**Crystals that contain nickel: Young's modulus and transverse speed of sound**

Using EAM in LAMMPS, we calculated the Young's modulus and transverse speed of sound of 6 crystals that contain nickel, and the results are listed below. The column for mean atomic mass is taken from the formula of each crystal, not from the calculations.

| crystal | structure | Young's modulus (GPa) | mean atomic mass (u) | transverse speed of sound (km/s) |
|---|---|---|---|---|
| Fe2Co3Ni2Pt7 | P4mm | 166.31 | 126.53 | 1.92 |
| TaCo3Ni3Mo | Pm | 121.63 | 78.72 | 2.04 |
| Fe2Ni3Pd2Pt | Pmm2 | 142.61 | 86.96 | 2.13 |
| FeNiPd | Imm2 | 122.87 | 73.65 | 2.15 |
| CoNiCu2 | Cmmm | 176.95 | 61.18 | 2.76 |
| FeCo2Ni3 | P4mm | 177.66 | 58.30 | 2.77 |

At the top end of the transverse speed of sound range sits FeCo2Ni3 with 2.77 km/s, and at the bottom end sits Fe2Co3Ni2Pt7 with 1.92 km/s. Crystals with a higher mean atomic mass tend to have a lower transverse speed of sound, though there are exceptions. Exceptions exist. Take Fe2Ni3Pd2Pt: its mean atomic mass, 86.96 u, is higher than that of TaCo3Ni3Mo, 78.72 u. Yet its transverse speed of sound, 2.13 km/s, is higher than that of TaCo3Ni3Mo, 2.04 km/s.